I ran PBE+D3(BJ) calculations in VASP for 8 crystals that contain mercury, and the table gives their effective hole mass, band gap and effective electron mass. The crystal structures used here had been relaxed beforehand with PBEsol. I did not calculate the mean atomic mass. It comes directly from the chemical formula.

```
crystal            hole mass (mₑ)  band gap (eV)  electron mass (mₑ)  mean atomic mass (u)
Cd3HgSe2S2 (Pmm2)           0.141            0.4               0.050                  95.0
MgCd2HgTe4 (Cm)             0.174            0.8               0.073                 120.0
Zn3Hg2SeS4 (R3m)            0.232            0.6               0.082                  80.5
AlIn3Hg2Te8 (C2)            0.159            0.7               0.083                 128.1
AlInHgTe4 (I-4)             0.203            1.0               0.105                 121.8
Al3InHg2Te8 (C2)            0.215            0.9               0.187                 115.6
ZnHgSe2O8 (Pm)              1.681            1.5               0.302                  46.0
ZnHgS2O8 (Pm)               1.652            2.3               0.450                  38.2
```

Crystals with a larger effective electron mass mostly have a larger band gap as well. An exception to this is Zn3Hg2SeS4. Its effective electron mass (0.082 mₑ) is larger than that of MgCd2HgTe4 (0.073 mₑ), yet its band gap (0.6 eV) is smaller than the 0.8 eV of MgCd2HgTe4.